**Computed values of shear modulus, bulk modulus, lattice parameter a and formation energy for crystals of space group Pm that contain selenium**

Listed below are the calculated shear modulus, bulk modulus, lattice parameter a and formation energy of 14 crystals of space group Pm that contain selenium. All values come from PET-OMAD-S+D3(BJ) calculations carried out in UPET 0.3.1.

```
crystal	shear modulus (GPa)	bulk modulus (GPa)	a (Å)	formation energy (eV/atom)
BiSb3Te4Se2	20.61	47	7.1843	-0.21
Bi4Sb4Te6Se5S	21.68	47	7.1488	-0.27
Bi4Sb4Te6Se3S3	22.18	48	7.1127	-0.29
Bi4Sb4Te6SeS5	22.24	48	7.0800	-0.31
ZnCd3Te2Se2	14.99	52	7.0699	-0.38
W2Mo2Te5SeS2	42.25	68	5.7314	-0.40
MoTeSe	39.28	68	5.7730	-0.46
W2Mo2TeSe7	47.48	72	5.6404	-0.56
WMoTeSe2S	44.52	69	5.6128	-0.59
Mo4Te2Se5S	43.32	69	5.6583	-0.62
Mo4Te3Se2S3	38.02	70	5.6020	-0.67
MgZn2CdSe4	19.22	58	7.0191	-0.69
Mo4TeSe4S3	44.67	75	5.5493	-0.78
WMoSe2S2	49.38	76	5.4939	-0.84
```

Among these crystals, the lattice parameter a of BiSb3Te4Se2 is the largest, at 7.1843 Å. That of WMoSe2S2 is the smallest, at 5.4939 Å. On the whole, a larger lattice parameter a goes together with a lower bulk modulus in this table. One exception concerns W2Mo2TeSe7 and WMoTeSe2S. The lattice parameter a is larger for W2Mo2TeSe7 (5.6404 Å) than for WMoTeSe2S (5.6128 Å), while the bulk modulus of W2Mo2TeSe7, at 72 GPa, is higher than that of WMoTeSe2S, at 69 GPa. The 8 crystals that contain molybdenum have a mean lattice parameter a of 5.6326 Å, while the others have a mean of 7.1025 Å.